We report the calculated maximum atomic spin moment, change in volume per atom and gap between filled and empty levels of 17 point defects in crystals that contain sulfur. All values come from r2SCAN runs in the unnamed code.

| crystal | crystal structure | defect | max. spin moment of an atom (μB) | change in volume (%) | gap between filled and empty levels (eV) |
|---|---|---|---|---|---|
| MgS | P6_3mc | Li-doped, cell of 48 atoms | 0.168 | -0.097 | 0.000 |
| BeS | zinc blende | Bi-doped, cell of 54 atoms | 0.184 | 2.232 | 0.000 |
| ZnCu2GeS4 | I-42m | 3.12% Cl | 0.197 | 0.882 | 0.344 |
| GeS2 | Fdd2 | Br-doped, cell of 36 atoms | 0.221 | -4.290 | 0.910 |
| Mg7ZnS8 | Cmmm | Ag-doped, cell of 48 atoms | 0.252 | 0.447 | 0.128 |
| MgCdS2 | P3m1 | P-doped, cell of 36 atoms | 0.299 | 0.212 | 0.000 |
| Tl3SbS3 | R3m | P-doped, cell of 28 atoms | 0.334 | -0.234 | 0.069 |
| MgZn5S6 | Cm | Cu-doped, cell of 36 atoms | 0.379 | -0.524 | 0.000 |
| BaTiS4 | C2/c | Nb-doped, cell of 48 atoms | 0.474 | 0.320 | 0.469 |
| CsCSN | Pnma | Al-doped, cell of 32 atoms | 0.572 | 2.630 | 1.313 |
| Cu2SiS3 | Cc | 25% V | 1.312 | 1.051 | 0.115 |
| SnS2 | Fd-3m | Mo-doped, cell of 48 atoms | 1.454 | -0.253 | 0.459 |
| NaCrS2 | R-3m | I-doped, cell of 28 atoms | 2.999 | 4.021 | 0.000 |
| CoCu2SnS4 | I-42m | Fe-doped, cell of 32 atoms | 3.199 | 0.407 | 0.249 |
| Cu2AgPS4 | I-42m | Mn-doped, cell of 32 atoms | 3.759 | 1.110 | 0.218 |
| K2MnS2 | Ibam | 12.5% As | 4.196 | 1.598 | 0.216 |
| Rb2MnS2 | Ibam | Cu-doped, cell of 30 atoms | 4.210 | -1.461 | 0.104 |

The data give no clear link between the gap between filled and empty levels and the maximum atomic spin moment.